The table holds calculated volume per atom, band gap and density. It covers 8 crystals of space group P4_2/mnm. The calculations used PBE in VASP 6.6.1. Mean atomic mass comes from the chemical formula alone, not from the calculations.

```
crystal,volume per atom (Å³),mean atomic mass (u),band gap (eV),density (g/cm³)
SiO2,8.0,20,5.02,4.14
BN,6.2,12,4.75,3.31
AlN,11.1,20,3.75,3.08
SiC,10.9,20,2.17,3.04
GaN,12.3,42,1.74,5.65
InP,27.9,73,0.57,4.34
Mg2O,14.2,22,0.00,2.52
Rb2Si,53.5,66,0.00,2.06
```

The band gap decreases step by step in BN 4.75 eV, AlN 3.75 eV, GaN 1.74 eV. Only one element changes, down the group. As a rule, the band gap is smaller where the volume per atom is larger. The rule is not strict. An exception: SiO2 has a larger volume per atom than BN (8.0 Å³ against 6.2 Å³). Its band gap is larger all the same (5.02 eV against 4.75 eV). The mean band gap is 3.41 eV for the 3 crystals that contain nitrogen, and 1.55 eV for the rest.